**Mean nearest-neighbour distance and maximum zone-centre phonon frequency without LO shift of crystals that contain zirconium**

Here you will find calculated values of the mean nearest-neighbour distance and maximum zone-centre phonon frequency without LO shift for 19 crystals that contain zirconium. The calculations were done with vdW-DF-cx in SIESTA 5.4.2. Unlike the other columns, the mean atomic mass was not calculated but taken from the formula of each crystal.

| crystal | structure | mean nearest-neighbour distance (Å) | mean atomic mass (u) | max. phonon at Γ, no LO shift (cm⁻¹) |
|---|---|---|---|---|
| ZrGeO4 | P-4m2 | 1.97 | 37.98 | 702.31 |
| ZrO2 | P4_2/nmc | 2.09 | 41.07 | 645.30 |
| ZrNbCN | P4/mmm | 2.25 | 52.54 | 598.97 |
| ZrO2 | fluorite | 2.20 | 41.07 | 567.96 |
| Zr2CN | P4/mmm | 2.31 | 52.12 | 522.94 |
| LiZrAlPd | F-43m | 2.74 | 57.89 | 419.60 |
| ZrVSi2 | Immm | 2.57 | 49.58 | 376.62 |
| ZrPCl | P-4m2 | 2.62 | 52.55 | 333.89 |
| ZrHf2S6 | R-3 | 2.54 | 71.17 | 329.20 |
| ZrS2 | CdI2 type | 2.56 | 51.78 | 326.31 |
| ZrNi2 | cubic Laves | 2.57 | 69.54 | 304.61 |
| ZrTiGe2 | P4/mmm | 2.66 | 71.09 | 280.12 |
| ZrS2 | fluorite | 2.69 | 51.78 | 271.03 |
| ZrZnCu2Se4 | I-42m | 2.46 | 74.95 | 264.48 |
| ZrHfSe4 | C2/m | 2.68 | 97.60 | 237.41 |
| ZrTa2 | cubic Laves | 2.92 | 151.04 | 226.40 |
| Zr2Ni | I4/mcm | 2.68 | 80.38 | 212.70 |
| ZrIn | CsCl type | 3.05 | 103.02 | 175.01 |
| ZrSe2 | fluorite | 2.85 | 83.06 | 165.35 |

The maximum zone-centre phonon frequency without LO shift and the mean atomic mass tend to run in opposite directions here: a higher maximum zone-centre phonon frequency without LO shift usually comes with a lower mean atomic mass. LiZrAlPd and ZrS2 (fluorite) go against this tendency. The maximum zone-centre phonon frequency without LO shift of LiZrAlPd (419.60 cm⁻¹) is higher than that of ZrS2 (fluorite) (271.03 cm⁻¹), yet its mean atomic mass (57.89 u) is higher than the mean atomic mass of ZrS2 (fluorite) (51.78 u). Consider ZrO2 (fluorite) 567.96 cm⁻¹, ZrS2 (fluorite) 271.03 cm⁻¹, ZrSe2 165.35 cm⁻¹. Here a single element moves down its group, and the maximum zone-centre phonon frequency without LO shift goes down with every step. The maximum zone-centre phonon frequency without LO shift ranges from 165.35 cm⁻¹ for ZrSe2 to 702.31 cm⁻¹ for ZrGeO4. If the table is split into the 3 crystals that contain oxygen and the rest, the mean maximum zone-centre phonon frequency without LO shift is 638.52 cm⁻¹ for the first group and 315.29 cm⁻¹ for the second.